**Worked example: the band gap and effective hole mass of crystals of four elements**

The following table gives calculated values for the band gap and effective hole mass of 8 crystals of four elements. The calculations were carried out in SIESTA with WC.

<table>
<tr><th>crystal</th><th>structure</th><th>band gap (eV)</th><th>hole mass (mₑ)</th></tr>
<tr><td>Ca2TiPbO6</td><td>Fm-3m</td><td>1.85</td><td>1.181</td></tr>
<tr><td>AlGaIn2O6</td><td>R3</td><td>1.92</td><td>1.632</td></tr>
<tr><td>KLiCu2Te2</td><td>P-3m1</td><td>1.02</td><td>0.249</td></tr>
<tr><td>NaAg2SbS4</td><td>I-42m</td><td>0.51</td><td>0.815</td></tr>
<tr><td>Sr2TiPbO6</td><td>Fm-3m</td><td>1.62</td><td>1.189</td></tr>
<tr><td>Sr2ZrHfO6</td><td>Fm-3m</td><td>3.40</td><td>1.216</td></tr>
<tr><td>Be2HgTe2Se</td><td>I-4m2</td><td>0.85</td><td>0.220</td></tr>
<tr><td>Ga3CuP2Se2</td><td>P-4m2</td><td>0.42</td><td>0.190</td></tr>
</table>

When we compare effective hole mass and band gap, we find that the two tend to rise together: a larger effective hole mass mostly goes with a larger band gap. The trend does not hold for AlGaIn2O6 and Sr2ZrHfO6. Although the effective hole mass of AlGaIn2O6 is larger (1.632 mₑ compared with 1.216 mₑ), its band gap of 1.92 eV is smaller than the 3.40 eV of Sr2ZrHfO6.

One should keep in mind that WC usually underestimates band gaps compared with measurement.